# Table of Debye temperature and band gap: crystals of space group Cm

We calculated the Debye temperature and band gap of 6 crystals of space group Cm with r2SCAN in the unnamed code and give the results in the table.

| crystal | elastic Debye temperature (K) | band gap (eV) |
|---|---|---|
| AlIn2BP4 | 408.45 | 0.46 |
| AlGaInSb3 | 251.35 | 0.68 |
| TaAg3Pt | 260.37 | 0.00 |
| V2Mo2Si7Ge | 721.41 | 0.00 |
| ZnCd2HgTe4 | 166.29 | 0.75 |
| ZrHf3Si8 | 480.45 | 0.00 |

Sorting by band gap roughly sorts by Debye temperature as well, but in the opposite direction. Compare AlIn2BP4 and TaAg3Pt: the band gap is 0.46 eV for AlIn2BP4 and 0.00 eV for TaAg3Pt, while the Debye temperature is 408.45 K and 260.37 K. So here the larger band gap goes with the higher Debye temperature. Whether every crystal listed here can actually be made is not something these calculations tell us. Some are known only on paper.